Data: product of resistivity and mean free path, Grüneisen parameter and shear modulus of 12 crystals that contain iridium, each value calculated in VASP with PBEsol.

\begin{tabular}{lrrr}
\hline
crystal & resistivity × mean free path (×10⁻¹⁶ Ω m²) & Grüneisen parameter at 300 K & shear modulus (GPa) \\
\hline
LaIr2 (cubic Laves) & 31.638 & 2.1 & 72.91 \\
LaIrSi3 (I4mm) & 18.944 & 1.5 & 71.35 \\
BaIr2P2 (I4/mmm) & 14.489 & 1.4 & 56.00 \\
VIr3 (Cu3Au type) & 10.386 & 2.4 & 238.03 \\
Li2GaIr (F-43m) & 10.149 & 1.4 & 43.91 \\
LiIr (WC type) & 7.928 & 1.5 & 67.17 \\
IrRu (WC type) & 4.982 & 2.3 & 180.35 \\
AgIr3 (Cu3Au type) & 4.962 & 3.0 & 117.57 \\
IrRu (P4/mmm) & 3.921 & 2.5 & 246.20 \\
RhIr3 (Cu3Au type) & 3.816 & 2.4 & 224.99 \\
PdIr3 (Cu3Au type) & 3.673 & 2.6 & 159.46 \\
PtIr3 (Cu3Au type) & 3.650 & 2.6 & 190.51 \\
\hline
\end{tabular}

A higher shear modulus generally goes with a larger Grüneisen parameter. VIr3 and AgIr3 run against this tendency. VIr3 has the higher shear modulus, 238.03 GPa against 117.57 GPa, but its Grüneisen parameter, 2.4, is smaller than the 3.0 of AgIr3.